Below are defect formation energy, maximum shift of a host atom and outward shift of the neighbours for 10 magnesium vacancies. All numbers come from our own MACE-MPA-0 calculations in MACE.

```
crystal    crystal structure                                      defect  defect formation energy (eV)  max. shift of a host atom (Å)  mean outward shift of neighbours (Å)
Mg14ZnAl                Amm2  Mg vacancy (site 5 of 7), cell of 31 atoms                         0.810                            0.3                                 -0.04
Mg                      R-3m  Mg vacancy (site 1 of 2), cell of 26 atoms                         0.832                            0.0                                 -0.02
Mg14HfSn                Amm2  Mg vacancy (site 7 of 7), cell of 31 atoms                         1.007                            0.1                                 -0.01
CaMgSi                  Pnma                Mg vacancy, cell of 23 atoms                         1.541                            0.2                                  0.09
MgZnSe2                 R-3m                Mg vacancy, cell of 27 atoms                         3.023                            0.1                                  0.10
Mg4TeSe3                  Cm  Mg vacancy (site 1 of 4), cell of 31 atoms                         3.080                            0.3                                 -0.13
MgZn2CdS4               P3m1                Mg vacancy, cell of 31 atoms                         4.924                            0.1                                 -0.01
Mg2SiSnN4                I-4  Mg vacancy (site 2 of 2), cell of 31 atoms                         5.909                            0.1                                  0.08
Mg5CdO6                 C2/m  Mg vacancy (site 1 of 3), cell of 23 atoms                         6.868                            0.2                                  0.13
MgZnO2                   R3m                Mg vacancy, cell of 27 atoms                         7.071                            0.2                                  0.22
```

The outward shift of the neighbours is largest for the Mg vacancy in MgZnO2 (0.22 Å) and smallest for the Mg vacancy in Mg4TeSe3 (-0.13 Å). The table shows the outward shift of the neighbours mostly following the defect formation energy: higher defect formation energy, larger outward shift of the neighbours. Compare the Mg vacancy in Mg4TeSe3 with the Mg vacancy in Mg14HfSn: the defect formation energy of the Mg vacancy in Mg4TeSe3 is higher (3.080 eV against 1.007 eV), and still its outward shift of the neighbours is smaller, at -0.13 Å against -0.01 Å. Likewise, the comparison of the Mg vacancy in MgZn2CdS4 with the Mg vacancy in CaMgSi runs against the tendency. The Mg vacancy in MgZn2CdS4 has the higher defect formation energy, 4.924 eV compared with 1.541 eV, but its outward shift of the neighbours of -0.01 Å is smaller than the 0.09 Å we compute for the Mg vacancy in CaMgSi. A close match in defect formation energy (3.023 eV for the Mg vacancy in MgZnSe2, 3.080 eV for the Mg vacancy in Mg4TeSe3) goes with a clear difference in outward shift of the neighbours (0.10 Å against -0.13 Å). The defects are neutral, and their energies refer to atoms exchanged with the pure elements.